### A table of band gap and mean nearest-neighbour distance for crystals of space group I-4m2 that contain oxygen

Each row of the table below is one of 7 crystals of space group I-4m2 that contain oxygen. The columns give the band gap and mean nearest-neighbour distance, which we calculated with PBEsol in GPAW 26.7.0.

<table>
<tr><th>crystal</th><th>band gap (eV)</th><th>mean nearest-neighbour distance (Å)</th></tr>
<tr><td>ZrHfC2O8</td><td>4.26</td><td>1.522</td></tr>
<tr><td>ZrHfSi2O8</td><td>4.76</td><td>1.720</td></tr>
<tr><td>ZrHfSiGeO8</td><td>4.69</td><td>1.772</td></tr>
<tr><td>ZrHfGe2O8</td><td>4.07</td><td>1.824</td></tr>
<tr><td>Ti2CO2</td><td>0.84</td><td>1.875</td></tr>
<tr><td>TiWO4</td><td>0.00</td><td>1.951</td></tr>
<tr><td>NbRuO4</td><td>0.00</td><td>1.988</td></tr>
</table>

The band gap and the mean nearest-neighbour distance tended to move in opposite directions. Crystals whose band gap was larger mostly had a mean nearest-neighbour distance that was smaller. The trend did not hold for every pair. ZrHfSi2O8 had the larger band gap (4.76 eV against 4.26 eV), yet its mean nearest-neighbour distance (1.720 Å) was larger than that of ZrHfC2O8 (1.522 Å). For the series ZrHfC2O8 4.26 eV, ZrHfSi2O8 4.76 eV, ZrHfGe2O8 4.07 eV, we replaced one element by the next one down its group. The band gap changed direction along the way.

With PBEsol, calculated band gaps usually come out smaller than measured ones.